The table below lists the densities of states near the Fermi level of 11 crystals that contain silicon, calculated with r2SCAN in GPAW 26.7.0. The geometries were not optimized with the present method. They had been relaxed with PBE in advance. The column for mean atomic mass requires no calculation, since it is determined by the chemical formula.

\begin{tabular}{lrr}
\hline
crystal & DOS within 0.2 eV of the Fermi level (states/eV per atom) & mean atomic mass (u) \\
\hline
RuMoSi2Ge2 (Amm2) & 0.509 & 66 \\
Ni2SiGe (Pmc2\_1) & 0.257 & 55 \\
Ti3VSi4 (Pmmm) & 0.585 & 38 \\
Hf4PtSi3 (Pm) & 0.528 & 124 \\
SiSn (P-6m2) & 0.262 & 73 \\
Pd2SiGe (Pmn2\_1) & 0.251 & 78 \\
SiSn (Cm) & 0.037 & 73 \\
TiTaSi4 (F222) & 0.247 & 57 \\
Si2Sn (Imma) & 0.093 & 58 \\
TiNbSi2Ge2 (C2) & 0.275 & 57 \\
IrSi (Pnma) & 0.368 & 110 \\
\hline
\end{tabular}

The density of states near the Fermi level ranges from 0.037 states/eV per atom for SiSn (Cm) to 0.585 states/eV per atom for Ti3VSi4. Knowledge of the density of states near the Fermi level of a crystal in this table gives little indication of its mean atomic mass. Averaged over the 3 crystals that contain tin, the density of states near the Fermi level is 0.131 states/eV per atom. The average for the other crystals is 0.378 states/eV per atom.